A table of distance to the site's neighbours and change in volume per atom for point defects in crystals that contain indium

We calculated the distance to the site's neighbours and change in volume per atom for 7 point defects in crystals that contain indium, using MACE-MPA-0 in MACE, and collected the results in the table that follows.

| crystal | crystal structure | defect | mean distance to neighbours (Å) | change in volume (%) |
|---|---|---|---|---|
| Ga3In2As5 | Cm | 25% Ge | 2.539 | -1.72 |
| Al5InN6 | P3m1 | 16.7% O | 1.961 | 1.89 |
| In3Pd5 | Pbam | 8.33% Al | 2.854 | -1.13 |
| YSc2InN4 | Pmm2 | 12.5% C, +2% biaxial strain in the (001) plane | 2.358 | 0.31 |
| Zr2InN | P6_3/mmc | 25% P | 2.506 | 4.75 |
| InBO3 | R-3c | 16.7% N | 1.429 | 1.95 |
| In4Te3 | R-3m | 16.7% Cl | 3.407 | 3.20 |

Of all the crystals here, the change in volume per atom is largest for Zr2InN with 25% P (4.75 %) and smallest for Ga3In2As5 with 25% Ge (-1.72 %). Knowing the distance to the site's neighbours of a crystal here doesn't tell you much about its change in volume per atom, since the two aren't related in any obvious way.